## Table of shear modulus and elastic constant C11 for crystals of four elements

Below are 10 crystals of four elements with their shear modulus and elastic constant C11. All values are calculated, with PET-MAD-S 1.6 in UPET.

| crystal | shear modulus (GPa) | C11 (GPa) |
|---|---|---|
| NaSr2CBr (P4mm) | 13.90 | 62.9 |
| NaPdPtSb (P3m1) | 15.84 | 89.5 |
| Al2In4Sb5P (P3m1) | 23.15 | 80.3 |
| AlIn2SbP2 (P-3m1) | 25.39 | 117.5 |
| Ge2SnTe2Se (P-3m1) | 28.81 | 83.3 |
| Li2MgGe2Sn (R3m) | 29.48 | 80.6 |
| AlGa2In2As5 (R3m) | 32.96 | 109.0 |
| Hf3Ru3As2P (P-6) | 85.51 | 311.2 |
| HfNb2V2N5 (R3m) | 101.73 | 356.7 |
| ZrHf4CN4 (R3m) | 142.07 | 401.1 |

The elastic constant C11 tends to grow with the shear modulus, with some exceptions. One deviation concerns Li2MgGe2Sn and NaPdPtSb: with 29.48 GPa against 15.84 GPa, Li2MgGe2Sn has the higher shear modulus, yet its elastic constant C11, 80.6 GPa, is lower than the 89.5 GPa of NaPdPtSb.